A table of 8 crystals that contain niobium is given below, with the mean nearest-neighbour distance and effective electron mass of each. These quantities were computed with WC, and SIESTA was used for the calculations.

```
crystal	mean nearest-neighbour distance (Å)	electron mass (mₑ)
Sr2ScNbO6 (Amm2)	2.105	0.842
Ta2NbVO10 (Amm2)	1.819	1.130
Nb2MoO8 (Cmm2)	1.862	1.148
Li2TaNbO6 (R-3)	1.987	0.590
KNbO3 (P4mm)	2.111	0.376
TaNbP2O10 (P4mm)	1.624	1.387
NbPO5 (P4/nmm)	1.618	1.820
KNbO3 (cubic perovskite)	2.161	0.366
```

Of all crystals in the table, KNbO3 (cubic perovskite) has the largest mean nearest-neighbour distance, 2.161 Å, while NbPO5 has the smallest mean nearest-neighbour distance, 1.618 Å. A larger mean nearest-neighbour distance mostly goes with a smaller effective electron mass in this table, but not in every case. An exception to this tendency is formed by Sr2ScNbO6 and Li2TaNbO6. The mean nearest-neighbour distance of Sr2ScNbO6 is larger (2.105 Å against 1.987 Å), yet its effective electron mass (0.842 mₑ) is larger than that of Li2TaNbO6 (0.590 mₑ).